## Crystals of space group I4/mmm that contain palladium: minimum optical phonon frequency and volume per atom

For 7 crystals of space group I4/mmm that contain palladium, the table gives the minimum optical phonon frequency and volume per atom as calculated in LAMMPS at the EAM level.

| crystal | min. optical phonon at Γ (cm⁻¹) | volume per atom (Å³) |
|---|---|---|
| Cu3Pd | 147 | 12.674 |
| CoNi2Pd | 157 | 12.097 |
| PdPt3 | 106 | 14.898 |
| Co3Pd2 | 100 | 12.723 |
| Au3Pd | 86 | 16.398 |
| Ag3Pd | 118 | 16.337 |
| TaPd3 | 98 | 15.732 |

The minimum optical phonon frequency is highest for CoNi2Pd, at 157 cm⁻¹, and lowest for Au3Pd, at 86 cm⁻¹. Compared pair by pair, the crystal whose minimum optical phonon frequency is higher usually has the smaller volume per atom. The tendency does not hold for Ag3Pd and Co3Pd2. Although Ag3Pd has a higher minimum optical phonon frequency (118 cm⁻¹ against 100 cm⁻¹), its volume per atom of 16.337 Å³ is larger than the 12.723 Å³ of Co3Pd2. The minimum optical phonon frequency decreases at every step of the series Cu3Pd 147 cm⁻¹, Ag3Pd 118 cm⁻¹, Au3Pd 86 cm⁻¹, where only one element changes down a group.